### Band gap and lattice parameter a calculated for crystals of space group Pm-3m

Using SIESTA, we computed the band gap and lattice parameter a of 9 crystals of space group Pm-3m at the PBEsol+D3(BJ) level. The results are listed in the table.

```
crystal   band gap (eV)  a (Å)
Sr3MgO4           2.152  4.952
Li8S3O            2.996  5.357
SrMg3O4           2.019  4.543
Na4Br3Cl          4.552  5.749
Ca4Te3Se          1.535  6.121
Ca4TeSe3          1.798  5.914
Mg3TeC            0.736  4.428
Mg3ZnO4           2.441  4.211
Na4BrCl3          5.023  5.597
```

Across the crystals listed, the lattice parameter a gives no reliable indication of the band gap.